UPET was used to calculate lattice parameter a, maximum zone-centre phonon frequency without LO shift and minimum optical phonon frequency at the PET-OMAD-S level for 16 crystals of space group P2, and the table reports the values obtained. Mean atomic masses are obtained from the formulas, not from the calculations.

| crystal | a (Å) | max. phonon at Γ, no LO shift (cm⁻¹) | min. optical phonon at Γ (cm⁻¹) | mean atomic mass (u) |
|---|---|---|---|---|
| ZnPb5SeS5 | 4.30 | 255.22 | −27.74 | 111.72 |
| TaAl2PO8 | 4.37 | 883.98 | 179.95 | 32.82 |
| TaAl2SbO8 | 4.53 | 823.44 | 142.56 | 40.39 |
| LiAlW2O8 | 4.54 | 920.14 | 101.73 | 44.13 |
| WMoSi4 | 4.57 | 425.24 | 119.79 | 65.36 |
| TaAl2BiO8 | 4.60 | 791.02 | 118.04 | 47.66 |
| ZnCuW2O8 | 4.63 | 842.98 | 88.06 | 52.05 |
| TiNbMoSi6 | 4.68 | 397.30 | 146.12 | 45.03 |
| MgZnW2O8 | 4.69 | 887.24 | 91.67 | 48.78 |
| ZrTaVSi6 | 4.72 | 404.35 | 122.12 | 54.63 |
| HfTiWSi6 | 4.74 | 396.64 | 113.22 | 64.30 |
| ZrTaWSi6 | 4.75 | 396.70 | 119.80 | 69.39 |
| CdCuW2O8 | 4.80 | 853.67 | 69.83 | 55.97 |
| ZnCdW2O8 | 4.84 | 871.02 | 70.78 | 56.12 |
| In7Cu2Ag2Au | 5.31 | 198.11 | 22.55 | 111.96 |
| ZnHg5SeS5 | 5.82 | 284.10 | 19.81 | 108.97 |

The largest value of maximum zone-centre phonon frequency without LO shift is found for LiAlW2O8, the smallest for In7Cu2Ag2Au. The two values are 920.14 cm⁻¹ and 198.11 cm⁻¹. Crystals with a higher mean atomic mass mostly have a lower maximum zone-centre phonon frequency without LO shift. Compare ZnCdW2O8 (mean atomic mass 56.12 u, maximum zone-centre phonon frequency without LO shift 871.02 cm⁻¹) with TiNbMoSi6 (mean atomic mass 45.03 u, maximum zone-centre phonon frequency without LO shift 397.30 cm⁻¹). Here the crystal with the higher mean atomic mass has the higher maximum zone-centre phonon frequency without LO shift. A negative value in this table is to be read as an imaginary frequency. Where one occurs, the structure is not stable in the form considered. These results do not establish that all listed crystals can be made, and some of them exist only on paper.